This page collects work function, surface energy and mean nearest-neighbour distance for 11 films that contain silver. All values come from r2SCAN calculations in the unnamed code.

| crystal | crystal structure | film | work function (eV) | surface energy (J/m²) | mean nearest-neighbour distance (Å) |
|---|---|---|---|---|---|
| AlAgO2(10-10) | R-3m | 5.0 Å | 4.947 | 1.73 | 1.836 |
| Ni3Ag2Sn2(010) | Cm | 10.0 Å | 4.498 | 1.14 | 2.509 |
| Zn2Ag(10-10) | P6_3/mmc | 8.8 Å | 4.269 | 1.00 | 2.572 |
| InNiAg(100) | I4mm | 4.7 Å | 4.303 | 1.27 | 2.607 |
| Cu2AgSn(001) | Cmcm | 11.0 Å | 4.497 | 0.88 | 2.685 |
| Al3Ag(11-20) | P-6m2 | 10.1 Å | 4.170 | 0.99 | 2.737 |
| LiAg(110) | CsCl type | 4.4 Å | 3.328 | 0.66 | 2.771 |
| Ag6Au7(10-11) | R-3m | 9.3 Å | 4.573 | 0.86 | 2.773 |
| MgTiTlAg(110) | F-43m | 9.6 Å | 4.164 | 0.91 | 2.819 |
| AgSnBi(10-11) | R-3m | 11.5 Å | 4.438 | 0.49 | 2.875 |
| In2Ag(101) | I4/mcm | 13.4 Å | 4.104 | 0.53 | 2.875 |

Crystals with a larger mean nearest-neighbour distance mostly have a lower surface energy. Compare MgTiTlAg(110) with LiAg(110): MgTiTlAg(110) has the larger mean nearest-neighbour distance, 2.819 Å against 2.771 Å, while its surface energy of 0.91 J/m² is higher than the 0.66 J/m² of LiAg(110).